# Computed densities of states near the Fermi level for crystals of space group P3m1

Calculations with SIESTA at the PBE level yielded the densities of states near the Fermi level reported below for 13 crystals of space group P3m1. Unlike the other columns, the mean atomic mass was obtained from the formula rather than from the calculations.

```
crystal     DOS within 0.2 eV of the Fermi level (states/eV per atom)  mean atomic mass (u)
HfNbN2                                                           0.66                  74.9
NbCrW3N5                                                         0.58                  76.6
Ti2Mo2CN3                                                        0.54                  42.7
TiVWN3                                                           0.50                  54.1
KNaIn7                                                           0.47                  96.2
CoCu2AuSn4                                                       0.45                 107.2
NbC                                                              0.42                  52.5
WMoN2                                                            0.35                  77.0
Zr3HfAl2C2                                                       0.33                  66.3
TaNbN2                                                           0.25                  75.5
Al3CuPt                                                          0.21                  67.9
Zn3TeC                                                           0.18                  67.2
Cd2SnTeSe2                                                       0.12                 104.8
```

The mean atomic mass does not follow the density of states near the Fermi level in any evident way across this set.